### Computed Young's modulus and formation energy for crystals that contain molybdenum

Below are the Young's modulus and formation energy of 10 crystals that contain molybdenum. All values come from calculations with MACE-MPA-0 in MACE.

| crystal | Young's modulus (GPa) | formation energy (eV/atom) |
|---|---|---|
| Co2Ru4WMo (P-6m2) | 287.8 | 0.1179 |
| Li4Ru3MoP4 (Amm2) | 80.9 | -0.5920 |
| HfMoGe (I4mm) | 183.3 | -0.2951 |
| Zr3MoN4 (P-6m2) | 309.6 | -1.2908 |
| TaMo3C4 (Pm-3m) | 400.5 | -0.0339 |
| Mo3B (Cmcm) | 247.7 | -0.2003 |
| RuMoSi4 (Cmme) | 272.8 | -0.4165 |
| MoP2 (Pa-3) | 35.9 | 0.0737 |
| Zr2MoN3 (I4/mmm) | 270.8 | -1.2541 |
| RuMoCN (P-6m2) | 235.4 | 0.2060 |

Of all entries, RuMoCN shows the highest formation energy and Zr3MoN4 the lowest, with 0.2060 eV/atom and -1.2908 eV/atom respectively. Across this set, the Young's modulus does not follow the formation energy in any clear way. Of the entries, 3 contain nitrogen, and their mean formation energy is -0.7796 eV/atom, compared with -0.1923 eV/atom for the remaining crystals. These results do not show whether each crystal can be made. Some are known only on paper.